Aluminium-doped crystals: calculated density of states near the Fermi level, substitution energy and change in volume per atom

The table below lists the density of states near the Fermi level, substitution energy and change in volume per atom of 11 aluminium-doped crystals, all calculated with PBEsol in the unnamed code.

```
crystal     crystal structure                      defect  DOS within 0.4 eV of the Fermi level (states/eV per atom)  substitution energy (eV)  change in volume (%)
Ba5Ga5Sn                P-6m2  Al-doped, cell of 44 atoms                                                        0.5                     1.820                 −0.02
YGa3Pt                  I-4m2  Al-doped, cell of 25 atoms                                                        0.4                    −0.021                  0.27
Si3Sn2                   R-3m  Al-doped, cell of 30 atoms                                                        0.1                    −0.339                 −1.32
LiNi2P2                I4/mmm  Al-doped, cell of 25 atoms                                                        0.5                     1.406                  0.48
CdSnSb2                   R3m  Al-doped, cell of 28 atoms                                                        0.2                    −0.141                 −1.49
VCo4Ni3Si4                 Pm  Al-doped, cell of 24 atoms                                                        0.8                     0.628                  1.81
Fe2CoNi5                 Pmmm  Al-doped, cell of 32 atoms                                                        0.8                    −1.288                  0.23
In4Co7Au                 P2/m  Al-doped, cell of 24 atoms                                                        1.2                    −1.375                 −1.84
TiSiGe                   F222  Al-doped, cell of 36 atoms                                                        0.4                     0.397                  0.64
CaPd5Se                P4/mmm  Al-doped, cell of 28 atoms                                                        0.4                    −0.394                 −1.96
Si3Sn                    R-3m  Al-doped, cell of 32 atoms                                                        0.1                    −0.048                 −1.15
```

The change in volume per atom ranges from −1.96 % for Al-doped CaPd5Se up to 1.81 % for Al-doped VCo4Ni3Si4. As a rule, though not without exceptions, a higher substitution energy goes together with a larger change in volume per atom in this table.

A case that runs against it is Al-doped Ba5Ga5Sn, whose substitution energy of 1.820 eV exceeds the 0.397 eV of Al-doped TiSiGe, while its change in volume per atom of −0.02 % is smaller than the value for Al-doped TiSiGe, 0.64 %. Averaging the change in volume per atom over the 3 crystals that contain nickel gives 0.84 %, compared with −0.86 % for the rest. The defects are neutral, and their energies refer to atoms exchanged with the pure elements.